**Crystals of space group R-3c that contain oxygen and their calculated volume per atom and band gap**

This table covers 13 crystals of space group R-3c that contain oxygen. For each crystal it gives the volume per atom and band gap. The values come from calculations with PBEsol, run in VASP.

| crystal | volume per atom (Å³) | band gap (eV) |
|---|---|---|
| Zn3CuSbO6 | 12.069 | 0.000 |
| LuAsO3 | 13.586 | 0.212 |
| NbCuO3 | 10.908 | 0.343 |
| LuInO3 | 13.771 | 1.305 |
| Bi2O3 | 15.877 | 2.001 |
| TaHO3 | 8.904 | 2.388 |
| CaGeO3 | 14.193 | 2.862 |
| Gd2O3 | 14.978 | 3.166 |
| CaSiO3 | 13.617 | 3.580 |
| LiPO3 | 10.604 | 3.669 |
| Sc2O3 | 11.574 | 4.168 |
| MgCO3 | 9.283 | 4.965 |
| CaCO3 | 12.198 | 4.999 |

The band gap ranges from 0.000 eV for Zn3CuSbO6 to 4.999 eV for CaCO3. No clear link between the volume per atom and the band gap appears in this table. Going down the group in CaCO3 4.999 eV, CaSiO3 3.580 eV, CaGeO3 2.862 eV, the band gap decreases step by step.